Change in volume per atom and density of states near the Fermi level for a set of point defects in crystals that contain nitrogen

Here 9 point defects in crystals that contain nitrogen are compared by their change in volume per atom and density of states near the Fermi level, each value calculated with HSE06 as implemented in the unnamed plane-wave code.

```
crystal,crystal structure,defect,change in volume (%),DOS within 0.4 eV of the Fermi level (states/eV per atom)
Zr2InN,P6_3/mmc,25% P,5.3,0.35
Ti2N,rutile,12.5% Hf,3.6,0.34
Hf8CN4,R-3m,"S-doped, cell of 26 atoms",2.9,0.35
WN,WC type,5.56% F,2.7,0.32
In8As5N3,I-4m2,"Sb-doped, cell of 32 atoms",1.6,0.15
HfN,rock salt,"Y-doped, cell of 32 atoms",1.2,0.26
TiN,rock salt,"Pd-doped, cell of 54 atoms",1.2,0.26
Ti2AlN,P6_3/mmc,"Nb-doped, cell of 32 atoms",0.5,0.32
TaN,WC type,"Mo-doped, cell of 36 atoms",-0.5,0.06
```

If the rows are compared pairwise, the one with the larger change in volume per atom usually also has the higher density of states near the Fermi level. Compare Sb-doped In8As5N3 with Nb-doped Ti2AlN. With 1.6 % against 0.5 %, Sb-doped In8As5N3 has the larger change in volume per atom, and still its density of states near the Fermi level is lower: 0.15 states/eV per atom against 0.32 states/eV per atom. At the top of the range stands Zr2InN with 25% P, with a change in volume per atom of 5.3 %. At the bottom stands Mo-doped TaN, with -0.5 %.